Crystals of four elements compared by densities

This entry covers 10 crystals of four elements. Their densities were calculated with r2SCAN, using the unnamed plane-wave code. The mean atomic mass is given for reference. It follows from the formula alone.

```
crystal             density (g/cm³)  mean atomic mass (u)
CaZnNiP2 (I-4m2)                4.6                    45
InNiCuPd (Pmmm)                10.1                    86
MgZnGeS4 (Imma)                 3.5                    42
TaNb2VO10 (Amm2)                4.2                    41
YbTiWO6 (P4mm)                  7.3                    56
Ta2NbRuN4 (Pmm2)               11.9                    76
Sc2SiSnO7 (Cm)                  4.1                    32
Cu3Au4PdSn4 (C2/m)             11.8                   130
SrTiBi2O6 (P4/mmm)              6.8                    65
KScTi2O6 (P4/mmm)               4.1                    28
```

Sorting by density roughly sorts by mean atomic mass in the same direction. The match is not exact. Compare Sc2SiSnO7 with MgZnGeS4. The density of Sc2SiSnO7 is higher, at 4.1 g/cm³ versus 3.5 g/cm³. Its mean atomic mass, at 32 u versus 42 u, is lower all the same. MgZnGeS4 is the less dense of the two, even with heavier atoms. Its volume per atom is 19.619 Å³, while that of Sc2SiSnO7 is 12.868 Å³. As density is mean atomic mass divided by volume per atom, the volume difference decides it. Ta2NbRuN4 has the highest density in the table, at 11.9 g/cm³. MgZnGeS4 has the lowest, at 3.5 g/cm³. Ta2NbRuN4 and Cu3Au4PdSn4 match closely in density (11.9 g/cm³, 11.8 g/cm³). Their mean atomic mass values of 76 u and 130 u do not. Averaged over the 5 crystals that contain oxygen, the density is 5.3 g/cm³. Averaged over all others, it is 8.4 g/cm³.